**Calculated longitudinal speed of sound, Poisson's ratio and bulk modulus of crystals of space group P-3m1**

For 17 crystals of space group P-3m1, the longitudinal speed of sound, Poisson's ratio and bulk modulus were calculated with HSE06, using the unnamed plane-wave code, and the results are collected in the following table. The column of mean atomic mass is obtained from the formula of each crystal rather than from the calculations.

```
crystal     longitudinal speed of sound (km/s)  mean atomic mass (u)  Poisson's ratio  bulk modulus (GPa)
BaSrLi2Bi2                               3.271                   109            0.184                  30
BaCaLi2Bi2                               3.394                   102            0.184                  32
ZrNbC2                                   8.851                    52            0.197                 282
Ti2VC3                                  10.644                    30            0.197                 300
CrMoP2                                   8.251                    52            0.201                 228
Zr2VC3                                   8.932                    45            0.206                 264
Ta2VC3                                   7.364                    75            0.218                 341
Y3Mg2Al                                  5.215                    57            0.219                  52
Y3Mg2Zn                                  4.764                    63            0.222                  48
Nb2VC3                                   9.231                    45            0.226                 331
VMo3N4                                   9.179                    49            0.227                 387
TaMo3N4                                  8.109                    66            0.236                 388
Y3Mg2Sn                                  4.605                    72            0.239                  52
WMo3N4                                   8.132                    66            0.245                 406
AlCo2Ge2                                 5.851                    58            0.297                 156
BaSrO2                                   4.763                    64            0.301                  81
La2Se3                                   3.590                   103            0.362                  52
```

Y3Mg2Zn and Nb2VC3 have nearly the same Poisson's ratio, 0.222 and 0.226, yet clearly different values of bulk modulus, 48 GPa and 331 GPa. The table offers no clear connection between the Poisson's ratio of a crystal and its bulk modulus.